### Crystals of space group P6_3/mmc: elastic constant C33, maximum zone-centre phonon frequency without LO shift and longitudinal speed of sound

Below are elastic constant C33, maximum zone-centre phonon frequency without LO shift and longitudinal speed of sound for 13 crystals of space group P6_3/mmc. They come from calculations with PBEsol, carried out in the unnamed code.

| crystal | C33 (GPa) | max. phonon at Γ, no LO shift (cm⁻¹) | longitudinal speed of sound (km/s) |
|---|---|---|---|
| ZnMoN2 | 479 | 724 | 7.247 |
| CdWN2 | 284 | 656 | 5.085 |
| Hf2SN2 | 278 | 625 | 5.349 |
| Zr2RuB | 286 | 518 | 5.385 |
| Zr2TiN | 253 | 500 | 6.142 |
| Al3Co | 300 | 401 | 7.359 |
| GaInS3 | 143 | 369 | 5.107 |
| Ti2InGe | 150 | 311 | 5.025 |
| Ge | 150 | 290 | 4.914 |
| ZrInNi2 | 234 | 233 | 5.193 |
| PaPt3 | 314 | 159 | 4.068 |
| ThCd3 | 129 | 150 | 3.252 |
| ThHg2 | 105 | 135 | 3.175 |

- Broadly, a higher longitudinal speed of sound comes with a higher maximum zone-centre phonon frequency without LO shift in this table, although the pattern is not strict.
- For Al3Co and CdWN2 the order is different: Al3Co has the higher longitudinal speed of sound (7.359 km/s versus 5.085 km/s), while its maximum zone-centre phonon frequency without LO shift (401 cm⁻¹) is lower than that of CdWN2 (656 cm⁻¹).
- CdWN2 and Ti2InGe are almost equal in longitudinal speed of sound, at 5.085 km/s and 5.025 km/s, but clearly apart in maximum zone-centre phonon frequency without LO shift, at 656 cm⁻¹ and 311 cm⁻¹.